# Computed density and volume per atom of crystals that contain scandium

Calculations with MACE-MPA-0 in MACE supplied the density and volume per atom shown here for 10 crystals that contain scandium. Unlike the other columns, the mean atomic mass comes directly from the formula, not from calculation.

```
crystal     structure  density (g/cm³)  volume per atom (Å³)  mean atomic mass (u)
ScGaBN3          P3m1             4.40                10.537                 27.92
ScInSiGeO7         P1             4.44                12.676                 33.86
ScGaN2         Pna2_1             4.54                13.043                 35.67
ScAlCu2O4       P-3m1             4.65                11.751                 32.88
Sc3GaN4          Pmmm             4.88                11.076                 32.58
YSc3AlInN6       Pmm2             5.26                11.829                 37.47
NaScSn2O6       I-42m             5.33                12.496                 40.14
ScGa4InN6        P3m1             5.65                12.807                 43.56
ScNbNi2            Pm             6.88                15.405                 63.81
LuScO3            R3c             7.00                12.709                 53.58
```

As a rule, though not always, the entries with a larger volume per atom also show a higher mean atomic mass. ScInSiGeO7 and YSc3AlInN6 run against this tendency: ScInSiGeO7 has the larger volume per atom of the two (12.676 Å³ against 11.829 Å³), yet its mean atomic mass is lower (33.86 u against 37.47 u).